The table below lists the minimum direct gap, lattice parameter a and density of 12 crystals with the wurtzite structure, all calculated with rev-vdW-DF2 in CP2K 2026.2.

```
crystal,minimum direct gap (eV),a (Å),density (g/cm³)
SiSn,0.2,4.29,4.326
SiGe,0.4,3.95,3.790
CdTe,0.5,4.67,5.500
CdS,0.9,4.20,4.620
ZnTe,0.9,4.36,5.420
SnC,1.2,3.61,6.494
AlAs,1.7,4.04,3.604
ZnS,1.9,3.84,4.032
AlP,2.4,3.88,2.314
BP,2.8,3.20,2.951
SiC,4.1,3.09,3.178
LiCl,5.8,3.91,1.707
```

The largest minimum direct gap in the table belongs to LiCl (5.8 eV), the smallest minimum direct gap to SiSn (0.2 eV). On the whole, the lattice parameter a and the minimum direct gap move in opposite directions: a larger lattice parameter a tends to come with a smaller minimum direct gap. LiCl and SnC do not follow this. The lattice parameter a of LiCl is larger (3.91 Å versus 3.61 Å), but its minimum direct gap of 5.8 eV is larger than the 1.2 eV of SnC. The lattice parameter a hardly differs between SiGe (3.95 Å) and LiCl (3.91 Å). The minimum direct gap does, though: 0.4 eV for SiGe, 5.8 eV for LiCl.